# Data on crystals that contain indium: maximum zone-centre phonon frequency without LO shift, mean nearest-neighbour distance and Debye temperature

Calculations with PBE+D3(BJ) in CP2K gave the maximum zone-centre phonon frequency without LO shift, mean nearest-neighbour distance and Debye temperature listed here for 7 crystals that contain indium. Unlike the other columns, the mean atomic mass follows directly from each formula.

| crystal | max. phonon at Γ, no LO shift (cm⁻¹) | mean nearest-neighbour distance (Å) | mean atomic mass (u) | elastic Debye temperature (K) |
|---|---|---|---|---|
| InSb (wurtzite) | 177.6 | 2.8410 | 118 | 188.0 |
| InAs (zinc blende) | 210.6 | 2.6546 | 95 | 230.6 |
| InAlSb2 (P-4m2) | 312.1 | 2.7231 | 96 | 230.6 |
| In3SbP2 (Imm2) | 316.7 | 2.6042 | 88 | 246.9 |
| AlInS3 (P6_3/mmc) | 446.6 | 2.4167 | 48 | 354.9 |
| InN (zinc blende) | 450.6 | 2.1811 | 64 | 363.7 |
| InBSbAs (R3m) | 599.3 | 2.2818 | 81 | 306.3 |

The Debye temperature is highest for InN (363.7 K) and lowest for InSb (188.0 K). A higher Debye temperature is, as a rule, accompanied by a lower mean atomic mass. The tendency does not hold for InN and AlInS3. Although the Debye temperature of InN, 363.7 K, is higher than that of AlInS3, 354.9 K, its mean atomic mass of 64 u is higher than the 48 u of AlInS3. The mean Debye temperature is 242.9 K for the 4 crystals that contain antimony and 316.4 K for the others.